### Calculated density, mean nearest-neighbour distance and band gap of crystals that contain calcium

The following table holds calculated values. It gives the density, mean nearest-neighbour distance and band gap for 10 crystals that contain calcium. The calculations used revTPSS in VASP. The formula of each crystal gives its mean atomic mass. No calculation is involved in that value.

| crystal | mean atomic mass (u) | density (g/cm³) | mean nearest-neighbour distance (Å) | band gap (eV) |
|---|---|---|---|---|
| CaPb3 (Cu3Au type) | 165.4 | 9.4 | 3.458 | 0.00 |
| CaSnPb2 (P4/mmm) | 143.3 | 8.4 | 3.411 | 0.00 |
| Ca3Ga (Fm-3m) | 47.5 | 2.6 | 3.392 | 0.00 |
| CaSn2Pb (P4/mmm) | 121.2 | 7.4 | 3.369 | 0.00 |
| CaSn3 (Cu3Au type) | 99.1 | 6.4 | 3.316 | 0.00 |
| CaGe2 (R-3m) | 61.8 | 4.4 | 2.702 | 0.00 |
| Ca3PbO (Pm-3m) | 68.7 | 5.0 | 2.629 | 0.00 |
| Ca3AuN (Pm-3m) | 66.2 | 4.9 | 2.611 | 0.00 |
| CaSi2 (P4_132) | 32.1 | 2.5 | 2.603 | 0.00 |
| CaMoPb2O6 (Fm-3m) | 64.6 | 7.5 | 2.156 | 1.74 |

In most cases, the crystal with the higher mean atomic mass also has the higher density. CaSn3 and CaMoPb2O6 go against this tendency. The mean atomic mass of CaSn3 is higher, at 99.1 u against 64.6 u. Yet its density is lower, at 6.4 g/cm³ against 7.5 g/cm³. CaSn3 is less dense than CaMoPb2O6, although its atoms are heavier. The reason is the space they occupy. The volume per atom of CaSn3 is 25.8 Å³, against 14.3 Å³ for CaMoPb2O6. Since density is mean atomic mass over volume per atom, this explains the difference. Of the crystals in the table, 5 contain lead. For these, the density averages 7.5 g/cm³. For the rest, it averages 4.2 g/cm³. The density ranges from 2.5 g/cm³ for CaSi2 to 9.4 g/cm³ for CaPb3.